Films that contain aluminium: mean nearest-neighbour distance, ionisation energy and surface energy

Listed below are 12 films that contain aluminium together with their mean nearest-neighbour distance, ionisation energy and surface energy. All values were obtained from PBEsol calculations performed in VASP.

| crystal | crystal structure | film | mean nearest-neighbour distance (Å) | ionisation energy (eV) | surface energy (J/m²) |
|---|---|---|---|---|---|
| Al2Ga3Sb2As3(11-20) | R3m | 6.2 Å | 2.492 | 5.0 | 0.7 |
| AlGaInN3(11-20) | P3m1 | 8.1 Å | 1.911 | 5.3 | 1.6 |
| AlBPN(11-20) | R3m | 4.7 Å | 1.687 | 5.1 | 1.7 |
| YAlO3(11-20) | R-3c | 10.5 Å | 1.933 | 6.6 | 1.4 |
| Al2GaInN4(11-20) | P3m1 | 4.8 Å | 1.879 | 5.4 | 1.9 |
| AlGa4Sb5(11-20) | R3m | 4.3 Å | 2.611 | 4.9 | 0.5 |
| Al2Ga3SbAs3N3(10-10) | P31m | 10.3 Å | 2.089 | 4.4 | 0.0 |
| Al3Ga2Sb5(100) | Imm2 | 8.7 Å | 2.649 | 4.7 | 0.6 |
| ScAlO3(001) | Pnma | 7.4 Å | 1.911 | 6.5 | 1.8 |
| AlBSbAs(11-20) | R3m | 7.7 Å | 2.194 | 5.0 | 0.8 |
| AlCuO2(100) | Pna2_1 | 7.8 Å | 1.765 | 5.3 | 1.0 |
| AlGa4P5(100) | I-4m2 | 3.9 Å | 2.285 | 5.7 | 0.7 |

Across the table, the mean nearest-neighbour distance mostly falls as the surface energy rises, though not in every case. One case that departs from this is Al2Ga3Sb2As3(11-20), whose surface energy of 0.7 J/m² exceeds the 0.0 J/m² of Al2Ga3SbAs3N3(10-10), while its mean nearest-neighbour distance of 2.492 Å is larger than the 2.089 Å of Al2Ga3SbAs3N3(10-10).

ScAlO3(001) and AlCuO2(100) also do not follow the tendency. The surface energy of ScAlO3(001) is 1.8 J/m² and that of AlCuO2(100) is 1.0 J/m², so ScAlO3(001) has the higher surface energy. Its mean nearest-neighbour distance, however, is 1.911 Å, which is larger than the 1.765 Å of AlCuO2(100). Of the crystals listed, 5 contain antimony. Their mean surface energy is 0.5 J/m², against 1.4 J/m² for the remainder.